This table records the lattice parameter c and density of states near the Fermi level obtained for 12 crystals of space group P-62m that contain silicon. All values were calculated with LDA in GPAW.

\begin{tabular}{lrr}
\hline
crystal & c (Å) & DOS within 0.2 eV of the Fermi level (states/eV per atom) \\
\hline
W6Si2Ge & 3.036 & 0.6 \\
Mo6Si2Ge & 3.099 & 0.6 \\
Ta6Si2Ge & 3.360 & 0.8 \\
Ti6Si2Ge & 3.387 & 0.6 \\
Pd6Si2Ge & 3.425 & 0.2 \\
Ti3Ta3SiGe2 & 3.531 & 0.8 \\
Ti3Nb3SiGe2 & 3.535 & 0.8 \\
NbCoSi & 3.598 & 0.8 \\
Zr3Ti3SiGe2 & 3.675 & 0.6 \\
Ti3Co3Si2Ge & 3.707 & 0.7 \\
Ti3Pd3Si2Ge & 3.710 & 0.5 \\
Ti3Ir3Si2Ge & 3.828 & 0.7 \\
\hline
\end{tabular}

In these results, lattice parameter c and density of states near the Fermi level did not appear to be related in any clear way. The calculated lattice parameter c was largest for Ti3Ir3Si2Ge (3.828 Å) and smallest for W6Si2Ge (3.036 Å).